**Computed electron affinity, band gap and ionisation energy of films with (110) faces**

Using PBEsol in VASP, we computed the electron affinity, band gap and ionisation energy of 18 films with (110) faces. The table summarizes these results.

```
crystal	crystal structure	film	electron affinity (eV)	band gap (eV)	ionisation energy (eV)
YPtSb(110)	half-Heusler	4.6 Å	3.33	0.2	3.5
BAs(110)	zinc blende	22.0 Å	4.88	0.2	5.1
BN(110)	zinc blende	3.8 Å	5.87	0.4	6.3
LiZn2CuP2(110)	–	8 Å, Cu at the surface	3.95	0.6	4.6
ZnSnP2(110)	I-42d	8.0 Å	4.53	0.6	5.2
SnSeS(110)	Imma	8.0 Å	5.14	0.7	5.8
GaAs(110)	–	8 Å, As at the surface	4.04	1.0	5.0
GaAlN2(110)	–	8 Å, Al at the surface	3.43	1.0	4.4
GaAgTe2(110)	I-42d	11.1 Å	3.98	1.2	5.2
ZnO(110)	zinc blende	6.5 Å	4.69	1.3	6.0
Ge(110)	Ia-3	4.9 Å, H-capped	3.45	1.4	4.8
ZnTe(110)	zinc blende	15.0 Å	3.53	1.6	5.1
MgCdTe2(110)	I-42d	11.4 Å	3.69	1.9	5.6
MgS(110)	rock salt	3.7 Å	3.34	2.1	5.4
MgO(110)	rock salt	17.9 Å	2.49	2.2	4.7
NaSi2N3(110)	Cmc2_1	14.3 Å	1.29	3.2	4.5
Na2Li3I5(110)	–	10 Å, Na at the surface	1.87	3.2	5.1
CsF(110)	rock salt	17.1 Å	0.73	4.5	5.2
```

At 5.87 eV, BN(110) shows the largest electron affinity of the set. CsF(110) shows the smallest, with 0.73 eV. In most cases, the crystals with a larger band gap have a smaller electron affinity. The trend does not hold for ZnO(110) and YPtSb(110). ZnO(110) has a band gap of 1.3 eV, which is larger than the 0.2 eV of YPtSb(110). Its electron affinity of 4.69 eV is still larger than the 3.33 eV of YPtSb(110).